### Point defects in crystals that contain niobium compared by change in volume per atom and distance to the site's neighbours

This entry collects calculated values of the change in volume per atom and distance to the site's neighbours for 10 point defects in crystals that contain niobium. All calculations were carried out in MACE at the MACE-MPA-0 level.

| crystal | crystal structure | defect | change in volume (%) | mean distance to neighbours (Å) |
|---|---|---|---|---|
| Y2TaNbO8 | P2 | 6.25% N | 0.798 | 1.840 |
| Nb3Al2Mo3 | Pmm2 | 12.5% Ge | -0.169 | 2.850 |
| TiNbB2 | Amm2 | Zr-doped, cell of 28 atoms | 1.846 | 2.476 |
| NbP | I4_1md | As-doped, cell of 36 atoms | 0.662 | 2.555 |
| Nb4Co4Sn3Pb | P-43m | Al-doped, cell of 24 atoms | -1.084 | 2.541 |
| Nb | bcc | Lu-doped, cell of 32 atoms | 1.152 | 2.977 |
| Sr3NbAl2O9 | P-3m1 | 16.7% La | -0.299 | 2.744 |
| Nb2Si3C5 | R3m | 16.7% Ta | -0.087 | 2.089 |
| Ti5Nb2C3N4 | R3m | 25% O | 0.839 | 2.248 |
| ZrNb3C4 | R-3m | P-doped, cell of 32 atoms | 2.164 | 2.416 |

Among the crystals listed, Lu-doped Nb has the largest distance to the site's neighbours, at 2.977 Å, and Y2TaNbO8 with 6.25% N the smallest, at 1.840 Å. The values of the distance to the site's neighbours and of the change in volume per atom appear largely unrelated in the present selection. Of the crystals listed, 3 contain carbon. Their distance to the site's neighbours averages 2.251 Å, while the remaining crystals average 2.569 Å.